Effective hole mass and density for a set of crystals of space group Cm that contain oxygen

Here we give the effective hole mass and density of 10 crystals of space group Cm that contain oxygen. The values come from r2SCAN calculations in VASP 6.6.1. Note one point about the mean atomic mass. It is taken from the formula, not calculated.

```
crystal        hole mass (mₑ)  density (g/cm³)  mean atomic mass (u)
Ag2HgSiTe2SeO             0.4             6.12                 99.32
HfSnSO3                   1.7             7.25                 62.88
LiZrTiBiO6                1.8             5.17                 45.10
LaYSc2O6                  2.3             5.16                 41.37
ZrSi2SnSO7                1.4             4.48                 34.18
NbVMoO8                   2.1             4.13                 33.44
CaMg2CdO4                 2.5             3.83                 33.14
ZrSi2GeO8                 2.5             4.61                 29.00
SiGeN2O                   1.8             3.71                 28.95
Al2Ga2SiO8                3.7             4.46                 26.88
```

Crystals with a higher density mostly have a higher mean atomic mass as well. There are exceptions. Compare ZrSi2GeO8 and NbVMoO8: density 4.61 g/cm³ and 4.13 g/cm³, mean atomic mass 29.00 u and 33.44 u. Here the crystal with the higher density has the lower mean atomic mass, against the trend. In NbVMoO8 each atom takes up 13.43 Å³. In ZrSi2GeO8 it takes up 10.44 Å³. This difference explains why NbVMoO8 is the less dense crystal, even with its heavier atoms. Density is simply mean atomic mass divided by volume per atom. The density is highest for HfSnSO3 (7.25 g/cm³) and lowest for SiGeN2O (3.71 g/cm³).